### Formation energy, density, volume per atom and bulk modulus of crystals of two elements

This table gives 10 crystals of two elements with their formation energy, density, volume per atom and bulk modulus, calculated in the unnamed plane-wave code with PBEsol.

\begin{tabular}{lrrrrr}
\hline
crystal & structure & formation energy (eV/atom) & density (g/cm³) & volume per atom (Å³) & bulk modulus (GPa) \\
\hline
Nb2O5 & Pbam & -2.63 & 3.638 & 17.331 & 21.00 \\
GaTe & I4/mcm & -0.20 & 6.233 & 26.286 & 31.84 \\
Mg2Ag & P6\_3/mmc & 0.17 & 4.319 & 20.054 & 35.89 \\
SiGe11 & P3m1 & 0.02 & 5.080 & 22.528 & 69.38 \\
LiAg7 & Fm-3m & -0.07 & 9.646 & 16.398 & 102.31 \\
Ta2Cl & C2/m & -0.11 & 12.748 & 17.253 & 126.68 \\
ZrTa & Cmmm & 0.15 & 11.625 & 19.438 & 142.07 \\
AlAu5 & P-62m & -0.17 & 16.845 & 16.624 & 166.33 \\
OsP2 & Pnnm & -0.60 & 9.591 & 14.554 & 227.77 \\
TaB2 & P6\_3/mmc & -0.71 & 11.642 & 9.631 & 297.10 \\
\hline
\end{tabular}

A higher bulk modulus generally goes with a higher density here, though not in every case. Compare OsP2 and Ta2Cl. OsP2 has a higher bulk modulus (227.77 GPa vs 126.68 GPa), but its density is lower: 9.591 g/cm³ vs 12.748 g/cm³. Bulk modulus averages 188.62 GPa over the 3 crystals that contain tantalum and 93.50 GPa over the remaining ones. TaB2 has the highest bulk modulus at 297.10 GPa. Nb2O5 has the lowest bulk modulus at 21.00 GPa.